A look at band gaps across crystals that contain yttrium

Below you'll find the band gaps of 8 crystals that contain yttrium. Everything was calculated in ABINIT 10.8.3 at the G0W0@LDA level. All structures had already been relaxed with PBE before these calculations. Just to be clear, the mean atomic mass comes from the formula, not from the calculations. Calculations like these don't tell us whether all of these crystals can actually be made. Some of them exist only on paper.

```
crystal	mean atomic mass (u)	band gap (eV)
YScO3 (P3m1)	36.4	5.66
YScO3 (cubic perovskite)	36.4	3.88
YPS4 (I-4)	41.4	3.15
YBe2N2Cl (P-6m2)	28.4	2.78
YHSe (P-6m2)	56.3	2.30
YScInN3 (P3m1)	48.5	2.19
YScGaN3 (P3m1)	40.9	1.78
Y3C2I (P-3m1)	69.6	0.70
```

The range of band gap runs from 0.70 eV for Y3C2I up to 5.66 eV for YScO3 (P3m1). Band gap and mean atomic mass mostly pull in opposite directions in this table. It doesn't hold for YHSe compared with YScGaN3. Its band gap is larger (2.30 eV against 1.78 eV), yet its mean atomic mass, at 56.3 u, is higher than that of YScGaN3, at 40.9 u.